Calculated defect formation energy and maximum shift of a host atom for phosphorus interstitials

Listed below are 10 phosphorus interstitials with their defect formation energy and maximum shift of a host atom, all calculated in UPET 0.3.1 with PET-OMat-S+D3(BJ).

| crystal | crystal structure | defect | defect formation energy (eV) | max. shift of a host atom (Å) |
|---|---|---|---|---|
| GaIn2P3 | P3m1 | P interstitial, cell of 25 atoms | 2.516 | 1.2 |
| Al2GaAs2P | Pm | P interstitial, cell of 25 atoms | 2.916 | 1.3 |
| AlGa2P2N | Imm2 | P interstitial, cell of 31 atoms | 0.736 | 0.9 |
| Al2InP3 | P3m1 | P interstitial, cell of 25 atoms | 2.828 | 1.0 |
| Al2GaIn2P5 | I-4m2 | P interstitial, cell of 31 atoms | 2.764 | 1.2 |
| GaP | zinc blende | P interstitial, cell of 33 atoms | 4.330 | 0.9 |
| Al3InP4 | P3m1 | P interstitial, cell of 33 atoms | 2.833 | 1.3 |
| AlBPN | R3m | P interstitial, cell of 29 atoms | 5.065 | 1.4 |
| Al2Ga2Sb3P | Amm2 | P interstitial, cell of 33 atoms | 1.387 | 1.5 |
| Ga4Sb2AsP | Pm | P interstitial, cell of 33 atoms | 1.810 | 1.5 |

In this table, the defect formation energy and the maximum shift of a host atom show no clear relation. A near match in defect formation energy (2.828 eV for the P interstitial in Al2InP3, 2.833 eV for the P interstitial in Al3InP4) comes with a clear gap in maximum shift of a host atom (1.0 Å against 1.3 Å).